# Computed electron affinity, ionisation energy and band gap of selected films that contain phosphorus

We calculated the electron affinity, ionisation energy and band gap of 9 films that contain phosphorus with HISS, using the unnamed plane-wave code. The results are collected in the table. The crystal structures had been relaxed with HSE06 before these calculations.

| crystal | crystal structure | film | electron affinity (eV) | ionisation energy (eV) | band gap (eV) |
|---|---|---|---|---|---|
| Ca2PN3(001) | Cmce | 11.2 Å | 1.2 | 5.107 | 3.931 |
| MgZn2P2(11-20) | P-3m1 | 7.8 Å | 3.2 | 5.164 | 1.936 |
| Cd2SiSnP4(100) | I-4 | 11.5 Å | 3.9 | 5.587 | 1.712 |
| ZnP2(100) | Pna2_1 | 18.4 Å | 3.2 | 5.647 | 2.444 |
| Al2Ga3SbP4(11-20) | R3m | 5.9 Å | 4.8 | 5.713 | 0.924 |
| In4AsP3(11-20) | P3m1 | 10.5 Å | 3.7 | 5.848 | 2.133 |
| InHgPSe(11-20) | R3m | 10.5 Å | 4.3 | 6.016 | 1.760 |
| ZnAlPS(11-20) | R3m | 9.6 Å | 3.8 | 6.628 | 2.873 |
| Ba2CuP2O8(001) | C2/m | 6.6 Å | 2.6 | 7.361 | 4.726 |

The largest band gap in the table belongs to Ba2CuP2O8(001), at 4.726 eV. The smallest belongs to Al2Ga3SbP4(11-20), at 0.924 eV. If one sorts the crystals by electron affinity, the band gap mostly moves the other way: a larger electron affinity tends to come with a smaller band gap. One exception is ZnAlPS(11-20). Its electron affinity is larger than that of MgZn2P2(11-20) (3.8 eV against 3.2 eV), and still its band gap, at 2.873 eV, is larger than that of MgZn2P2(11-20), at 1.936 eV.